GPAW calculations with HSE06@PBE gave the band gaps of the 19 crystals that contain carbon in the table. Structures were relaxed beforehand with PBE. The mean atomic mass is given by the formula rather than calculated.

| crystal | band gap (eV) | mean atomic mass (u) |
|---|---|---|
| SiC (P-6m2) | 1.430 | 20.05 |
| SiGeC2O8 (P1) | 6.201 | 21.06 |
| CaC2 (I4/mmm) | 2.666 | 21.37 |
| GeSnC14 (Amm2) | 2.871 | 22.47 |
| ZrSi5C6 (P3m1) | 1.464 | 25.31 |
| Si7SnC8 (Pm) | 2.429 | 25.71 |
| Si2SnCO8 (P3) | 4.460 | 26.24 |
| Si9C (I-4) | 1.369 | 26.48 |
| GeC3 (P-4m2) | 2.256 | 27.17 |
| BaMgC2O6 (R-3c) | 6.527 | 28.17 |
| SiSnCO6 (P2) | 4.328 | 28.31 |
| Si4SnC5 (Cm) | 1.880 | 29.11 |
| Y2C2N4O (C2/c) | 4.823 | 30.43 |
| CaPbB4C4 (I422) | 0.748 | 33.86 |
| Si4PbC5 (P3m1) | 0.863 | 37.96 |
| Sn3CO8 (P3m1) | 1.747 | 41.34 |
| K2PdC2 (P-3m1) | 2.373 | 41.73 |
| CdHgC2O6 (R-3) | 3.155 | 43.30 |
| HfSnC2 (P3m1) | 1.383 | 80.31 |

The largest band gap belongs to BaMgC2O6, at 6.527 eV, and the smallest band gap to CaPbB4C4, at 0.748 eV. No pattern connecting mean atomic mass and band gap emerges from this table. Close in mean atomic mass (21.06 u, 21.37 u), SiGeC2O8 and CaC2 are clearly apart in band gap (6.201 eV, 2.666 eV).